The table lists maximum zone-centre phonon frequency without LO shift, minimum direct gap and formation energy for 6 crystals that contain silver, calculated with LDA in SIESTA 5.4.2.

| crystal | max. phonon at Γ, no LO shift (cm⁻¹) | minimum direct gap (eV) | formation energy (eV/atom) |
|---|---|---|---|
| KAg2Cl3 (Immm) | 264 | 1.7 | −1.11 |
| In2CuAgS4 (I-4) | 329 | 0.2 | −0.59 |
| CuAgI2 (P3m1) | 162 | 1.3 | −0.35 |
| Zn2GaAgTe4 (I-42m) | 220 | 0.8 | −0.20 |
| MgAgHBr2 (Pmmm) | 1724 | 2.3 | −0.75 |
| GaAgTe2 (I-42d) | 212 | 0.3 | −0.14 |

Formation energy spans from −1.11 eV/atom for KAg2Cl3 to −0.14 eV/atom for GaAgTe2. On the whole, formation energy runs against maximum zone-centre phonon frequency without LO shift: the higher the maximum zone-centre phonon frequency without LO shift, the lower the formation energy, with exceptions. In2CuAgS4 and KAg2Cl3 go against this: In2CuAgS4 has the higher maximum zone-centre phonon frequency without LO shift (329 cm⁻¹ against 264 cm⁻¹) but the higher formation energy (−0.59 eV/atom against −1.11 eV/atom).